# Calculated mean nearest-neighbour distance, band gap and density for crystals of space group I-42d

Below are the mean nearest-neighbour distance, band gap and density of 12 crystals of space group I-42d. All values were calculated with AM05 using SIESTA 5.4.2.

| crystal | mean nearest-neighbour distance (Å) | band gap (eV) | density (g/cm³) |
|---|---|---|---|
| Sn3Bi | 3.064 | 0.000 | 8.1 |
| Sn3Sb | 3.050 | 0.000 | 7.1 |
| NaGaTe2 | 2.762 | 1.453 | 4.2 |
| CdSiBi2 | 2.759 | 0.000 | 6.9 |
| ZnSnSb2 | 2.704 | 0.000 | 5.6 |
| GeSnAs2 | 2.581 | 0.000 | 5.7 |
| InCuSe2 | 2.483 | 0.000 | 5.6 |
| GeSnP2 | 2.467 | 0.000 | 4.7 |
| CuBiS2 | 2.419 | 0.163 | 5.8 |
| GeSe2 | 2.409 | 1.554 | 4.4 |
| ScCuS2 | 2.344 | 1.211 | 3.5 |
| AlCuS2 | 2.284 | 1.981 | 3.5 |

None of the other crystals reaches the mean nearest-neighbour distance of Sn3Bi, which is 3.064 Å, and none goes below that of AlCuS2, which is 2.284 Å. On the whole, the mean nearest-neighbour distance follows the density upward, although some crystals may not fit the trend. The trend does not hold for CuBiS2 compared with NaGaTe2. With 5.8 g/cm³ against 4.2 g/cm³, CuBiS2 has the higher density, but its mean nearest-neighbour distance of 2.419 Å is smaller than that of NaGaTe2, which is 2.762 Å.